### Table of distance to the site's neighbours, maximum atomic spin moment, change in volume per atom and maximum gap near the Fermi level for point defects in crystals that contain magnesium

Distance to the site's neighbours, maximum atomic spin moment, change in volume per atom and maximum gap near the Fermi level of 8 point defects in crystals that contain magnesium, from PBEsol calculations in VASP.

| crystal | crystal structure | defect | mean distance to neighbours (Å) | max. spin moment of an atom (μB) | change in volume (%) | max. gap near the Fermi level (eV) |
|---|---|---|---|---|---|---|
| Na2MgC2O6 | R-3 | Hg-doped, cell of 44 atoms | 2.66 | 0.380 | 2.8 | 2.49 |
| MgCdSeS | R3m | P-doped, cell of 28 atoms | 2.53 | 0.246 | 0.4 | 1.19 |
| Mg2VBr6 | P-31m | 16.7% Se | 2.52 | 2.034 | −1.8 | 0.46 |
| Mg2OsH6 | Fm-3m | Na-doped, cell of 72 atoms | 2.38 | 0.170 | 1.3 | 3.12 |
| Mg5ZnO6 | C2/m | 10% Cu | 2.13 | 0.566 | 0.0 | 1.83 |
| MgZnO2 | Pmn2_1 | 12.5% N, +1% biaxial strain in the (001) plane | 1.98 | 0.417 | 0.4 | 1.10 |
| Mg4Si2GeSnN8 | P1 | Ga-doped, cell of 32 atoms | 1.93 | 0.139 | 1.8 | 2.52 |
| MgTiO3 | R3c | Ta-doped, cell of 40 atoms | 1.92 | 0.158 | 1.1 | 3.45 |

Crystals with a larger maximum atomic spin moment mostly have a smaller change in volume per atom. Against the trend, Hg-doped Na2MgC2O6 has a larger maximum atomic spin moment than Ta-doped MgTiO3, 0.380 μB against 0.158 μB, while its change in volume per atom of 2.8 % is larger than the 1.1 % of Ta-doped MgTiO3.